Crystals of space group R3m: calculated minimum direct gap and effective electron mass

The minimum direct gap and effective electron mass given here for 9 crystals of space group R3m were obtained by calculation, with mBJ as the method and VASP as the code. These calculations start from structures relaxed in a preceding step with r2SCAN.

```
crystal	minimum direct gap (eV)	electron mass (mₑ)
Al2Ga2Sb3As	1.0	0.17
RbGeI3	1.1	0.28
KGeI3	1.3	0.35
NaGeI3	1.4	0.29
Cd5Se4S	1.9	0.18
MgCdO2	2.4	0.39
InGe3H3O6	3.2	1.27
CaZnO2	3.7	0.43
MgScGaO4	5.4	0.56
```

In general, a larger minimum direct gap goes along with a larger effective electron mass in these crystals, with some exceptions. Not every pair fits the tendency. The minimum direct gap of Cd5Se4S (1.9 eV) is larger than that of KGeI3 (1.3 eV), but the effective electron mass of Cd5Se4S, 0.18 mₑ, is smaller than the 0.35 mₑ found for KGeI3. A mean effective electron mass of 0.66 mₑ is found for the 4 crystals that contain oxygen, and one of 0.25 mₑ for the remaining crystals. The largest effective electron mass in this set belongs to InGe3H3O6 (1.27 mₑ), and the smallest effective electron mass belongs to Al2Ga2Sb3As (0.17 mₑ).